Table of birefringence, band gap and refractive index for crystals of space group I-4m2 that contain oxygen

The following table reports calculated birefringence, band gap and refractive index for 9 crystals of space group I-4m2 that contain oxygen. The calculations were made with r2SCAN, and the unnamed code was used throughout.

| crystal | birefringence, extraordinary less ordinary index | band gap (eV) | long-wavelength refractive index |
|---|---|---|---|
| Th2SiGeO8 | 0.07 | 5.122 | 1.9 |
| LuScAs2O8 | 0.14 | 4.666 | 1.9 |
| Li2MgZrO4 | 0.03 | 3.681 | 1.9 |
| LuNbSiGeO8 | 0.08 | 3.343 | 2.1 |
| TiGeO4 | 0.02 | 2.826 | 2.2 |
| TiSnO4 | -0.06 | 2.774 | 2.2 |
| HfTiO4 | -0.12 | 2.628 | 2.2 |
| ZrTiO4 | -0.13 | 2.616 | 2.3 |
| TiSiO4 | 0.07 | 2.444 | 2.1 |

Of the crystals in the table, Th2SiGeO8 has the largest band gap, at 5.122 eV, and TiSiO4 the smallest, at 2.444 eV. Crystals with a higher refractive index tend, on the whole, to have a smaller band gap. An exception is found in TiGeO4 and TiSiO4. The refractive index of TiGeO4 is higher (2.2 against 2.1), but its band gap, at 2.826 eV, is larger than that of TiSiO4, at 2.444 eV.